### Table of density and lattice parameter a: crystals of space group Fm-3m

The table gives density and lattice parameter a for 15 crystals of space group Fm-3m, calculated with PET-OMAD-S+D3(BJ) in UPET 0.3.1. Unlike the other columns, mean atomic mass follows from the formula alone.

\begin{tabular}{lrrr}
\hline
crystal & density (g/cm³) & mean atomic mass (u) & a (Å) \\
\hline
Ba2MgWO6 & 7.45 & 58 & 8.0219 \\
Sr2ZnWO6 & 7.08 & 52 & 7.8734 \\
Cs2NaYBr6 & 4.26 & 86 & 11.0152 \\
Cs2AgSbCl6 & 4.14 & 71 & 10.4366 \\
Ba2YTaO6 & 7.27 & 64 & 8.3662 \\
BaSrZr2O6 & 5.93 & 50 & 8.2619 \\
Ba2TiSnO6 & 6.85 & 54 & 8.0455 \\
Cs2NaYF6 & 4.63 & 49 & 8.9008 \\
Cs2LuAgI6 & 5.61 & 131 & 11.5786 \\
Ba2HfTiO6 & 7.55 & 60 & 8.0685 \\
Ba2LaTaO6 & 7.12 & 69 & 8.6356 \\
Cs2NaYCl6 & 3.41 & 59 & 10.4784 \\
BaSrTi2O6 & 5.80 & 42 & 7.8143 \\
Rb2LuAgI6 & 5.24 & 122 & 11.5520 \\
Ba2CdWO6 & 7.81 & 67 & 8.2761 \\
\hline
\end{tabular}

- Of the crystals listed, Cs2LuAgI6 has the largest lattice parameter a (11.5786 Å). The smallest belongs to BaSrTi2O6 (7.8143 Å).
- The tendency is for the mean atomic mass to be higher in crystals whose lattice parameter a is larger.
- Cs2NaYF6 and Ba2HfTiO6 are an exception. The lattice parameter a of Cs2NaYF6, 8.9008 Å, exceeds that of Ba2HfTiO6, 8.0685 Å, yet the mean atomic mass of Cs2NaYF6 is lower: 49 u against 60 u.
- Among the crystals, the 3 that contain silver average 11.1891 Å in lattice parameter a. The others average 8.6465 Å.